For 14 crystals of three elements we compute the elastic constant C11, shear modulus, volume per atom and minimum optical phonon frequency with PBEsol, using the unnamed plane-wave code, and collect the results in the table below.

```
crystal   structure  C11 (GPa)  shear modulus (GPa)  volume per atom (Å³)  min. optical phonon at Γ (cm⁻¹)
Ta2NbN3       P-62c        545                190.5                 11.23                              152
TaAlCu2      P4/mmm        226                 71.4                 13.61                              134
NbMoN          P3m1        377                 97.3                 12.75                              131
V2Ru3Ge2        R3m        363                 85.3                 14.26                              129
Ir3Ru3W2      P-6m2        676                225.3                 14.05                              114
Ta2PtRu      I4/mmm        328                 94.6                 15.67                              111
HfNb5N6       P-6m2        606                203.2                 10.58                               79
GaInS3          R3c        136                 24.4                 19.85                               64
MgZn2O3        P3m1        199                 42.1                 11.82                               56
Nb5WMo4      P4/mmm        405                 86.5                 16.34                               49
K4PBr          R-3m         23                  6.1                 39.54                               48
In4Sb3As      P-43m         64                 21.1                 32.96                               39
WPbS4        I4_1/a         66                 11.6                 24.51                               35
GdYN2         P-6m2        175                 47.4                 17.11                              -87
```

The minimum optical phonon frequency spans a range from -87 cm⁻¹ for GdYN2 to 152 cm⁻¹ for Ta2NbN3. On the whole, the minimum optical phonon frequency falls as the volume per atom rises, although the trend admits exceptions. Compare TaAlCu2 with HfNb5N6. The volume per atom of TaAlCu2 is larger (13.61 Å³ against 10.58 Å³), while its minimum optical phonon frequency is higher (134 cm⁻¹ against 79 cm⁻¹). The 3 crystals that contain tantalum have a mean minimum optical phonon frequency of 132 cm⁻¹, the others one of 60 cm⁻¹. We follow the usual convention and print imaginary phonon frequencies as negative values. Any such value tells us that the structure is unstable as it stands.